## Computed values of density and mean nearest-neighbour distance for crystals that contain niobium

The table below contains 18 crystals that contain niobium, together with their density and mean nearest-neighbour distance as calculated in VASP 6.6.1 with LAK. The mean atomic mass is given by the formula of each crystal and does not come from the calculations.

| crystal | mean atomic mass (u) | density (g/cm³) | mean nearest-neighbour distance (Å) |
|---|---|---|---|
| NbW (Cmmm) | 138.37 | 13.2 | 2.81 |
| NbWMo2 (Heusler) | 117.16 | 11.5 | 2.80 |
| TaNbRu2 (I4/mmm) | 119.00 | 12.0 | 2.78 |
| NbMo (R-3m) | 94.43 | 8.7 | 2.78 |
| Ta2NbSb (Ama2) | 144.14 | 12.5 | 2.75 |
| NbCo2Pt (Heusler) | 101.46 | 11.5 | 2.67 |
| NbAs2 (C2/m) | 80.92 | 7.1 | 2.64 |
| TaNbAs4 (P2/c) | 95.59 | 8.5 | 2.63 |
| TaNbP2 (Pc) | 83.95 | 8.6 | 2.55 |
| Nb5C2N3 (P-6m2) | 53.06 | 7.7 | 2.25 |
| TaNbN2 (P-6m2) | 75.47 | 11.2 | 2.25 |
| Sr2ScNbO6 (P4/mmm) | 40.91 | 4.9 | 2.16 |
| TiNbPb2O6 (P4mm) | 65.12 | 8.1 | 2.12 |
| KNbO3 (R3m) | 36.00 | 4.5 | 2.05 |
| ZrHf2NbO8 (P-42m) | 55.76 | 8.1 | 2.05 |
| ScNbO4 (P-4m2) | 33.64 | 5.1 | 2.04 |
| LiNbO3 (R3c) | 29.57 | 4.5 | 1.93 |
| NbVWMoO10 (Pmm2) | 41.69 | 4.9 | 1.76 |

- For the 7 crystals that contain oxygen, the density averages 5.7 g/cm³. The other crystals average 10.2 g/cm³.
- On the whole, a higher density goes together with a higher mean atomic mass in this table.
- One exception concerns TaNbN2 and TaNbAs4. The density is higher for TaNbN2 (11.2 g/cm³) than for TaNbAs4 (8.5 g/cm³), while the mean atomic mass of TaNbN2, at 75.47 u, is lower than that of TaNbAs4, at 95.59 u.
- That TaNbAs4 is less dense than TaNbN2 while having heavier atoms is explained by the space they take up: the volume per atom is 18.7 Å³ for TaNbAs4 and 11.2 Å³ for TaNbN2.